### Table of calculated outward shift of the neighbours and density of states near the Fermi level for point defects in crystals that contain nitrogen

For 11 point defects in crystals that contain nitrogen, the outward shift of the neighbours and density of states near the Fermi level given in the table were obtained from r2SCAN calculations performed with VASP.

| crystal | crystal structure | defect | mean outward shift of neighbours (Å) | DOS within 0.4 eV of the Fermi level (states/eV per atom) |
|---|---|---|---|---|
| ZrTiN2 | R-3m | Ti vacancy, cell of 27 atoms | 0.120 | 0.284 |
| WMoN2 | P-6m2 | W vacancy, cell of 35 atoms | 0.080 | 0.452 |
| Hf2Ti4C3N3 | Cm | Hf vacancy (next to 2 C and 4 N), cell of 35 atoms | 0.080 | 0.229 |
| Hf4CN3 | Pm-3m | C vacancy, cell of 31 atoms | 0.054 | 0.306 |
| TaNbN | P31m | Ta vacancy, cell of 26 atoms | 0.052 | 0.364 |
| Zr2Hf2C3N | R-3m | N vacancy, cell of 31 atoms | 0.045 | 0.173 |
| Ti8CN3 | P-4m2 | N vacancy (site 2 of 2), cell of 23 atoms | 0.031 | 0.651 |
| TiMoN2 | Pmm2 | Mo-on-Ti antisite, cell of 32 atoms | -0.001 | 0.177 |
| HfTaNb2N4 | P3m1 | Ta-on-Nb antisite (site 1 of 2), cell of 32 atoms | -0.016 | 0.228 |
| Hf2Ti3CN4 | R3m | Ti-on-Hf antisite (next to 3 C and 3 N), cell of 40 atoms | -0.038 | 0.354 |
| Nb2CN | R-3m | C-on-N antisite, cell of 28 atoms | -0.045 | 0.319 |

Within this table, the density of states near the Fermi level and the outward shift of the neighbours show no clear relation to each other. The density of states near the Fermi level of the Hf vacancy in Hf2Ti4C3N3 (0.229 states/eV per atom) is close to that of the Ta-on-Nb antisite in HfTaNb2N4 (0.228 states/eV per atom), yet the two differ markedly in outward shift of the neighbours, with 0.080 Å against -0.016 Å. The outward shift of the neighbours ranges from -0.045 Å for the C-on-N antisite in Nb2CN to 0.120 Å for the Ti vacancy in ZrTiN2. A mean outward shift of the neighbours of -0.003 Å is found for the 3 crystals that contain niobium, against 0.046 Å for the remaining crystals.